**Longitudinal speed of sound, transverse speed of sound and shear modulus in a set of crystals of space group Cmmm**

For 14 crystals of space group Cmmm, the table lists the longitudinal speed of sound, transverse speed of sound and shear modulus as computed with PET-OMat-S. I ran all calculations in UPET 0.3.1.

| crystal | longitudinal speed of sound (km/s) | transverse speed of sound (km/s) | shear modulus (GPa) |
|---|---|---|---|
| AlMo | 6.39 | 3.333 | 74 |
| ZrCr3N4 | 7.77 | 4.558 | 133 |
| CoNi4PdSi12 | 6.41 | 2.878 | 41 |
| CrW | 5.48 | 2.985 | 124 |
| Sc3AlN4 | 9.78 | 5.886 | 145 |
| MnFe2Co3 | 5.93 | 3.288 | 88 |
| CdCoF4 | 5.01 | 2.354 | 27 |
| MnFeCo | 5.74 | 3.113 | 80 |
| Sc4AlGaN6 | 9.11 | 5.530 | 140 |
| ZrTaCo4Si4 | 6.30 | 3.431 | 92 |
| TiNb | 4.95 | 1.943 | 25 |
| ZnAg3 | 3.51 | 1.543 | 22 |
| YFe2ReSi2 | 5.63 | 3.176 | 83 |
| TaV4FeO12 | 8.03 | 4.306 | 101 |

Sc3AlN4 shows the highest longitudinal speed of sound in the table, 9.78 km/s, while ZnAg3 shows the lowest, 3.51 km/s. I observe a tendency for the longitudinal speed of sound to increase along with the transverse speed of sound, with some exceptions. An exception: MnFe2Co3 has a higher transverse speed of sound than CoNi4PdSi12 (3.288 km/s against 2.878 km/s), yet its longitudinal speed of sound of 5.93 km/s is lower than the 6.41 km/s of CoNi4PdSi12. Averaged over the 3 crystals that contain nitrogen, the longitudinal speed of sound is 8.89 km/s. The remaining crystals average 5.76 km/s.